## Calculated density of states near the Fermi level, distance to the site's neighbours, maximum atomic spin moment and change in volume per atom for vanadium-doped crystals

In this example, VASP and PBE+D3(BJ) were used to calculate the density of states near the Fermi level, distance to the site's neighbours, maximum atomic spin moment and change in volume per atom for 11 vanadium-doped crystals, and the results are collected in the table below.

```
crystal,crystal structure,defect,DOS within 0.4 eV of the Fermi level (states/eV per atom),mean distance to neighbours (Å),max. spin moment of an atom (μB),change in volume (%)
TaMoTe2S2,P-6m2,"V-doped, cell of 24 atoms",0.52,2.724,0.9,0.01
TaReW2Se8,Pmm2,"V-doped, cell of 24 atoms",0.43,2.501,0.1,-0.21
TaNbTe2Se2,P-6m2,"V-doped, cell of 24 atoms",0.70,2.557,1.3,-0.73
TiSnTe4,P3m1,"V-doped, cell of 24 atoms",0.63,2.761,1.7,-0.75
HfTiSe4,P-3m1,"V-doped, cell of 24 atoms",0.32,2.538,1.2,-0.83
TaSe2,P6_3/mmc,"V-doped, cell of 24 atoms",0.60,2.542,1.2,-1.00
TaWSe3S,P3m1,"V-doped, cell of 24 atoms",0.33,2.514,1.0,-1.13
TaWS4,P-6m2,"V-doped, cell of 24 atoms",0.32,2.382,0.8,-1.45
WSnSe4,P-6m2,"V-doped, cell of 24 atoms",0.32,2.483,0.5,-2.33
ZrWS4,P-6m2,"V-doped, cell of 24 atoms",0.25,2.375,0.8,-3.16
ZrMoS4,P-6m2,"V-doped, cell of 24 atoms",0.25,2.375,0.8,-3.32
```

Next, compare maximum atomic spin moment and distance to the site's neighbours. In this table, a larger maximum atomic spin moment usually goes along with a larger distance to the site's neighbours. Not every pair follows it. Compare V-doped ZrWS4 and V-doped TaReW2Se8: the maximum atomic spin moment of V-doped ZrWS4 is 0.8 μB, that of V-doped TaReW2Se8 is 0.1 μB, but for the distance to the site's neighbours we find 2.375 Å for V-doped ZrWS4 and 2.501 Å for V-doped TaReW2Se8, so the distance to the site's neighbours of V-doped ZrWS4 is smaller.